Crystals of two elements: calculated volume per atom and density

In the table below are the volume per atom and density of 8 crystals of two elements. These values were not taken from elsewhere but calculated by us with PBE in the unnamed code. The column for mean atomic mass is derived from the formulas alone and required no calculation.

```json
[
  {"crystal": "GaB", "structure": "Fd-3m", "mean atomic mass (u)": 40, "volume per atom (Å³)": 12.77, "density (g/cm³)": 5.236},
  {"crystal": "FePt", "structure": "P4mm", "mean atomic mass (u)": 125, "volume per atom (Å³)": 14.03, "density (g/cm³)": 14.850},
  {"crystal": "Be2Se", "structure": "P6/mmm", "mean atomic mass (u)": 32, "volume per atom (Å³)": 14.12, "density (g/cm³)": 3.803},
  {"crystal": "Rh2Ru", "structure": "I4/mmm", "mean atomic mass (u)": 102, "volume per atom (Å³)": 16.60, "density (g/cm³)": 10.235},
  {"crystal": "Si3P4", "structure": "Fd-3m", "mean atomic mass (u)": 30, "volume per atom (Å³)": 17.31, "density (g/cm³)": 2.853},
  {"crystal": "Si5P", "structure": "Cmmm", "mean atomic mass (u)": 29, "volume per atom (Å³)": 17.90, "density (g/cm³)": 2.651},
  {"crystal": "La3O", "structure": "P6/mmm", "mean atomic mass (u)": 108, "volume per atom (Å³)": 26.46, "density (g/cm³)": 6.789},
  {"crystal": "CaBi", "structure": "WC type", "mean atomic mass (u)": 125, "volume per atom (Å³)": 33.46, "density (g/cm³)": 6.181}
]
```

Among these crystals, CaBi has the largest volume per atom, at 33.46 Å³, while GaB has the smallest, at 12.77 Å³. No consistent trend links the volume per atom to the density across these crystals. The density of a crystal is its mean atomic mass divided by its volume per atom. With the mass in u and the volume in Å³, multiplying this ratio by 1.6605 gives the density in g/cm³.